Lead vacancies: maximum gap near the Fermi level, maximum shift of a host atom and defect formation energy

Here are 7 lead vacancies, each with its maximum gap near the Fermi level, maximum shift of a host atom and defect formation energy as calculated with r2SCAN+rVV10 in the unnamed code.

```
crystal     crystal structure                                                               defect  max. gap near the Fermi level (eV)  max. shift of a host atom (Å)  defect formation energy (eV)
CdPbPF                 P4/nmm                                         Pb vacancy, cell of 31 atoms                                1.18                           0.19                           2.0
Pb7TeSeS5                 R3m                           Pb vacancy (site 4 of 7), cell of 41 atoms                                0.75                           0.15                           2.5
CdPbSeS                   R3m                                         Pb vacancy, cell of 27 atoms                                1.67                           0.44                           2.7
ZrTiPb2O6                P4mm                                         Pb vacancy, cell of 29 atoms                                1.72                           0.68                           4.7
ScNbPb2O6                Amm2                                         Pb vacancy, cell of 29 atoms                                1.89                           0.68                           4.7
Ti2SnPb3O9                 Cm                           Pb vacancy (3-fold site), cell of 44 atoms                                2.04                           0.47                           4.8
PbTiO3                   P4mm  Pb vacancy, +2% biaxial strain in the (001) plane, cell of 39 atoms                                2.18                           0.15                           5.3
```

Averaged over the 4 crystals that contain oxygen, the maximum shift of a host atom is 0.49 Å. For the others it is 0.26 Å. There is no obvious link between the maximum gap near the Fermi level and the maximum shift of a host atom here.